Calculated distance to the site's neighbours and maximum gap near the Fermi level for point defects in crystals that contain oxygen

Below you'll find distance to the site's neighbours and maximum gap near the Fermi level for 8 point defects in crystals that contain oxygen. These are calculated values (r2SCAN, run in VASP 6.6.1).

```
crystal	crystal structure	defect	mean distance to neighbours (Å)	max. gap near the Fermi level (eV)
AlGaO3	R3c	12.5% Si	1.8254	4.41
Na4FeO4	P-1	12.5% Mg	2.0815	0.64
WO3	ReO3 type	N-doped, cell of 32 atoms	1.9282	0.36
ZnO	zinc blende	Pb-doped, cell of 32 atoms	2.3197	1.56
SrWO4	I4_1/a	25% Lu	2.3726	3.66
SrHfO3	cubic perovskite	Ti-doped, cell of 40 atoms	1.9866	3.36
LaAlO3	R-3c	25% Sr	2.6942	4.35
ZrSn3O8	Immm	Ti-doped, cell of 24 atoms	1.9989	2.53
```

LaAlO3 with 25% Sr has the largest distance to the site's neighbours in the table (2.6942 Å), and AlGaO3 with 12.5% Si has the smallest distance to the site's neighbours (1.8254 Å). I don't see any clear relation between the distance to the site's neighbours and the maximum gap near the Fermi level in this table.